The following table summarises the lattice parameter b, effective electron mass, effective hole mass and lattice parameter a of 7 crystals of space group Ibam that contain sulfur, each calculated with PBEsol as implemented in VASP 6.6.1.

| crystal | b (Å) | electron mass (mₑ) | hole mass (mₑ) | a (Å) |
|---|---|---|---|---|
| Na3AgS2 | 12.44 | 0.39 | 1.2 | 6.3560 |
| CuAg3S2 | 10.82 | 0.24 | 1.0 | 7.3284 |
| Tl2Au2SnS4 | 11.38 | 0.38 | 1.0 | 6.1152 |
| Tl2Ag2SnS4 | 11.52 | 0.32 | 0.9 | 5.6119 |
| Na2CdS2 | 10.77 | 0.23 | 0.6 | 6.8636 |
| LiAg3S2 | 11.80 | 0.30 | 0.5 | 6.8020 |
| NaAg3S2 | 12.27 | 0.63 | 0.4 | 6.2271 |

In most cases, a larger lattice parameter b goes together with a larger effective electron mass. The trend does not hold for LiAg3S2 and Tl2Au2SnS4. Although LiAg3S2 has the larger lattice parameter b of the two (11.80 Å against 11.38 Å), its effective electron mass is smaller than that of Tl2Au2SnS4 (0.30 mₑ against 0.38 mₑ). At the two ends of the range in effective electron mass are NaAg3S2, with 0.63 mₑ, and Na2CdS2, with 0.23 mₑ.